### Crystals that contain niobium: Fermi velocities

Calculated Fermi velocities are tabulated for 10 crystals that contain niobium. Calculations were done with AM05 in Elk. The crystal structures had been relaxed with a different method, r2SCAN, before these calculations. The mean atomic mass is given by the chemical formula alone and was not calculated.

```
crystal  structure  mean atomic mass (u)  mean Fermi velocity (×10⁵ m/s)
NbB2        P6/mmm                 38.18                             8.2
Nb2CN       P4/mmm                 52.96                             7.8
NbAl          Cmmm                 59.94                             5.4
NbS      NiAs type                 62.48                             5.3
NbMo          Cmmm                 94.43                             7.5
NbMo     CsCl type                 94.43                             8.4
NbCu2Pt     P4/mmm                103.77                             3.0
NbPtMo2     P4/mmm                119.97                             5.0
NbPtRu2     P4/mmm                122.53                             4.5
NbPtRh2     P4/mmm                123.45                             3.7
```

- NbMo (CsCl type) has the highest Fermi velocity in the table, at 8.4 ×10⁵ m/s. NbCu2Pt has the lowest, at 3.0 ×10⁵ m/s.
- Where the mean atomic mass is higher, the Fermi velocity is usually lower.
- The trend is not followed by NbMo (CsCl type) and NbAl. The mean atomic mass of NbMo (CsCl type) is higher (94.43 u, against 59.94 u for NbAl), while the Fermi velocity of NbMo (CsCl type), at 8.4 ×10⁵ m/s, is higher than the 5.4 ×10⁵ m/s of NbAl.
- The 4 crystals that contain platinum have a mean Fermi velocity of 4.0 ×10⁵ m/s, the others a mean of 7.1 ×10⁵ m/s.